This brief covers 11 crystals of space group I4mm. For each, it gives maximum zone-centre phonon frequency without LO shift and minimum direct gap. The values come from PBE calculations run in VASP 6.6.1.

```
crystal    max. phonon at Γ, no LO shift (cm⁻¹)  minimum direct gap (eV)
ScBiSO2                                  514.46                      2.2
ScBiSeO2                                 493.81                      1.9
YGaPbO4                                  608.56                      1.6
HfWO5                                   1008.62                      1.6
ScBiTeO2                                 456.71                      1.5
Ca4BiSbO                                 307.71                      1.2
YSc2In2N5                                595.91                      0.7
BaCu2PI                                  338.26                      0.6
YScGaN3                                  580.72                      0.6
Cs2SnI5Cl                                248.00                      0.4
YSc3In3N7                                633.93                      0.3
```

The maximum zone-centre phonon frequency without LO shift and the minimum direct gap show no clear relation in this table. The maximum zone-centre phonon frequency without LO shift spans from 248.00 cm⁻¹ for Cs2SnI5Cl to 1008.62 cm⁻¹ for HfWO5. Down one group: ScBiSO2 514.46 cm⁻¹, ScBiSeO2 493.81 cm⁻¹, ScBiTeO2 456.71 cm⁻¹. The maximum zone-centre phonon frequency without LO shift falls at each step.